Maximum atomic spin moment, degree of spin polarisation near the Fermi level and volume per atom for crystals of space group Imma

This memo covers 9 crystals of space group Imma. Their maximum atomic spin moment, degree of spin polarisation near the Fermi level and volume per atom were calculated with VASP using PBEsol, and the results are tabulated below.

| crystal | max. spin moment of an atom (μB) | degree of spin polarisation (%) | volume per atom (Å³) |
|---|---|---|---|
| SrMnPt | 3.5 | 46.7 | 19.6 |
| YMnCo | 2.2 | 9.2 | 15.2 |
| YVO3 | 1.8 | 98.9 | 11.0 |
| LaCoO3 | 1.1 | 67.3 | 10.9 |
| FePdB2 | 0.9 | 48.3 | 8.9 |
| CoIrW | 0.8 | 31.4 | 13.4 |
| FePtB2 | 0.8 | 51.1 | 9.2 |
| TiAlCu | 0.6 | 16.9 | 14.2 |
| CuSnO2 | 0.2 | 11.6 | 16.7 |

SrMnPt shows the largest volume per atom in the table, at 19.6 Å³, whilst FePdB2 shows the smallest, at 8.9 Å³. Broadly, degree of spin polarisation near the Fermi level and volume per atom move in opposite directions: where the degree of spin polarisation near the Fermi level is higher, the volume per atom is usually smaller. This does not hold for every pair. YVO3 has the higher degree of spin polarisation near the Fermi level (98.9 % against 48.3 % for FePdB2), yet its volume per atom is larger: 11.0 Å³ against 8.9 Å³.